**Band gap, bulk modulus and minimum optical phonon frequency of crystals of space group P2_1/c**

The following table gathers the band gap, bulk modulus and minimum optical phonon frequency of 9 crystals of space group P2_1/c. All values come from calculations with PBE, carried out in VASP.

| crystal | band gap (eV) | bulk modulus (GPa) | min. optical phonon at Γ (cm⁻¹) |
|---|---|---|---|
| Mg3N2O8 | 5.104 | 69.5 | 111.47 |
| WMoC | 0.000 | 313.5 | 110.38 |
| RuAs4 | 0.000 | 109.7 | 97.79 |
| GeS2O6 | 3.000 | 42.8 | 96.13 |
| TaPO | 0.000 | 149.7 | 82.26 |
| RuSb4 | 0.000 | 78.6 | 54.74 |
| FeTeS | 0.000 | 110.9 | 37.87 |
| SrMgTe4 | 1.366 | 30.7 | 20.12 |
| HgSb4 | 0.227 | 18.8 | 18.49 |

The table suggests that the band gap generally runs against the bulk modulus: crystals whose bulk modulus is higher mostly have a band gap that is smaller. Mg3N2O8 is one case that doesn't fit. Its bulk modulus of 69.5 GPa is higher than the 18.8 GPa of HgSb4. Its band gap of 5.104 eV is larger than the 0.227 eV of HgSb4. Of the crystals in the table, WMoC has the highest bulk modulus, 313.5 GPa, and HgSb4 the lowest, 18.8 GPa. Calculations with PBE usually underestimate band gaps compared with measurement.